# Band gaps of crystals that contain scandium

We calculated the band gaps of 9 crystals that contain scandium with B3LYP, using VASP 6.6.1, and collect the values below. Structures used here come from earlier relaxations with LDA. The mean atomic mass listed here is derived from the formula rather than calculated.

| crystal | structure | band gap (eV) | mean atomic mass (u) |
|---|---|---|---|
| MgSc2ZnAl2O8 | Imm2 | 6.15 | 25.83 |
| ScAlMgO4 | Imma | 6.47 | 22.89 |
| Sc2AlInN4 | Pmmm | 2.42 | 35.97 |
| ScAlGa2In2N6 | P1 | 3.63 | 43.76 |
| ScZnAlO4 | Imma | 5.78 | 28.76 |
| Sc3InN4 | Pmmm | 2.13 | 38.21 |
| ScInS3 | P6_3/mmc | 2.31 | 51.19 |
| ScInO3 | P6_3/mmc | 4.50 | 41.55 |
| ScInCu2O4 | C2/m | 3.08 | 43.86 |

In most pairs of crystals, the one with the higher mean atomic mass has the smaller band gap. Compare ScInCu2O4 and Sc3InN4: the mean atomic mass is 43.86 u for ScInCu2O4 and 38.21 u for Sc3InN4, while the band gap is 3.08 eV and 2.13 eV. Against the tendency, the band gap of ScInCu2O4 is larger.